**The formation energy and Poisson's ratio of crystals that contain iridium**

Using r2SCAN in the unnamed plane-wave code, I worked out the formation energy and Poisson's ratio for 14 crystals that contain iridium, and these calculated values make up the table below.

| crystal | structure | formation energy (eV/atom) | Poisson's ratio |
|---|---|---|---|
| Al2RhIr | P4/mmm | −1.11 | 0.291 |
| Ir3RuO8 | Immm | −1.02 | 0.336 |
| IrO2 | rutile | −0.95 | 0.339 |
| Al3NiPtIr | P4mm | −0.90 | 0.331 |
| LiCoIrSi | R-3m | −0.51 | 0.252 |
| LiCoIrSi | P3m1 | −0.50 | 0.251 |
| TaIr5 | C2/m | −0.39 | 0.256 |
| Nb6AlIr | Pm-3 | −0.38 | 0.294 |
| IrGe | Pnma | −0.33 | 0.332 |
| TiAgIr2 | P4/mmm | −0.31 | 0.300 |
| CoIr2Sn3 | Cmmm | −0.12 | 0.283 |
| CuIr2W | P4/mmm | −0.11 | 0.295 |
| AgIr2W | P4/mmm | 0.01 | 0.312 |
| CuAgRhIr | P3m1 | 0.16 | 0.334 |

IrO2 comes out with the highest Poisson's ratio in the table, 0.339, whilst LiCoIrSi (P3m1) has the lowest Poisson's ratio, 0.251. The Poisson's ratio and the formation energy do not appear to be related in any obvious way here.

It should be remembered that these calculations cannot tell us whether every one of these crystals can be made. Some are known only on paper.